## The band gap and ionisation energy of films that contain sulfur

Calculations with PBE+D3(BJ), performed in SIESTA, provide the band gap and ionisation energy of 13 films that contain sulfur, which are shown in the table. All structures had first been relaxed using PBE, and these calculations start from the relaxed geometries.

```
crystal,crystal structure,film,band gap (eV),ionisation energy (eV)
CdSO4(100),Pmn2_1,16.4 Å,2.71,7.328
Zn2SeS(11-20),P3m1,7.9 Å,2.63,6.111
ZnS(11-20),R3m,3.8 Å,3.54,6.070
Zn3CdS4(11-20),P3m1,7.8 Å,2.56,6.056
Ga2S3(010),Cc,6.6 Å,2.05,5.958
GaInS3(010),Cm,3.8 Å,2.37,5.937
Mg5Se2S3(11-20),R3m,6.2 Å,2.97,5.897
Cd5Se2S3(11-20),R3m,4.3 Å,2.27,5.824
Mg2ZnTe2S(11-20),P3m1,6.5 Å,2.19,5.565
Zn4CdTeS4(11-20),R3m,8.0 Å,1.93,5.559
Ga2TeS2(100),I4_1md,7.2 Å,2.00,5.145
CuAgS(010),Cmcm,13.7 Å,0.54,4.798
Rb2S3(100),Cmc2_1,7.6 Å,1.72,3.953
```

- In general, the band gap is larger where the ionisation energy is higher, with some exceptions.
- A case that does not fit is that of Zn3CdS4(11-20) and Mg5Se2S3(11-20). The ionisation energy is 6.056 eV for Zn3CdS4(11-20) and 5.897 eV for Mg5Se2S3(11-20), and the band gap is 2.56 eV and 2.97 eV, so the crystal with the higher ionisation energy here has the smaller band gap.
- Of the crystals listed, 4 contain cadmium. Their mean ionisation energy is 6.192 eV, while the mean for all others is 5.493 eV.